For 9 point defects in crystals that contain niobium, the table gives the distance to the site's neighbours and density of states near the Fermi level. The calculations used r2SCAN as implemented in the unnamed plane-wave code.

```json
[
  {"crystal": "NbS", "crystal structure": "WC type", "defect": "5.56% Se", "mean distance to neighbours (Å)": 2.59, "DOS within 0.4 eV of the Fermi level (states/eV per atom)": 0.581},
  {"crystal": "Ti2NbN3", "crystal structure": "I4/mmm", "defect": "V-doped, cell of 30 atoms", "mean distance to neighbours (Å)": 2.12, "DOS within 0.4 eV of the Fermi level (states/eV per atom)": 0.437},
  {"crystal": "Nb2C", "crystal structure": "CdI2 type", "defect": "25% N, −1% biaxial strain in the (0001) plane", "mean distance to neighbours (Å)": 2.18, "DOS within 0.4 eV of the Fermi level (states/eV per atom)": 0.377},
  {"crystal": "ZrTi2NbSi8", "crystal structure": "Cm", "defect": "Sb-doped, cell of 48 atoms", "mean distance to neighbours (Å)": 2.66, "DOS within 0.4 eV of the Fermi level (states/eV per atom)": 0.353},
  {"crystal": "Nb", "crystal structure": "bcc", "defect": "Gd-doped, cell of 32 atoms", "mean distance to neighbours (Å)": 2.97, "DOS within 0.4 eV of the Fermi level (states/eV per atom)": 1.371},
  {"crystal": "Nb3Ir", "crystal structure": "Pm-3n", "defect": "Pt-doped, cell of 32 atoms", "mean distance to neighbours (Å)": 2.90, "DOS within 0.4 eV of the Fermi level (states/eV per atom)": 0.733},
  {"crystal": "Nb4P3C", "crystal structure": "P3m1", "defect": "16.7% S", "mean distance to neighbours (Å)": 2.62, "DOS within 0.4 eV of the Fermi level (states/eV per atom)": 0.468},
  {"crystal": "NbRu3", "crystal structure": "Cu3Au type", "defect": "25% Zr", "mean distance to neighbours (Å)": 2.81, "DOS within 0.4 eV of the Fermi level (states/eV per atom)": 1.063},
  {"crystal": "Ta3NbS8", "crystal structure": "–", "defect": "As-doped, sheet, cell of 36 atoms", "mean distance to neighbours (Å)": 2.60, "DOS within 0.4 eV of the Fermi level (states/eV per atom)": 0.548}
]
```

The density of states near the Fermi level is highest for Gd-doped Nb and lowest for Sb-doped ZrTi2NbSi8. The density of states near the Fermi level and the distance to the site's neighbours tend to rise together. NbS with 5.56% Se and Sb-doped ZrTi2NbSi8 go against this tendency. The density of states near the Fermi level of NbS with 5.56% Se is higher (0.581 states/eV per atom against 0.353 states/eV per atom), yet its distance to the site's neighbours is smaller (2.59 Å against 2.66 Å).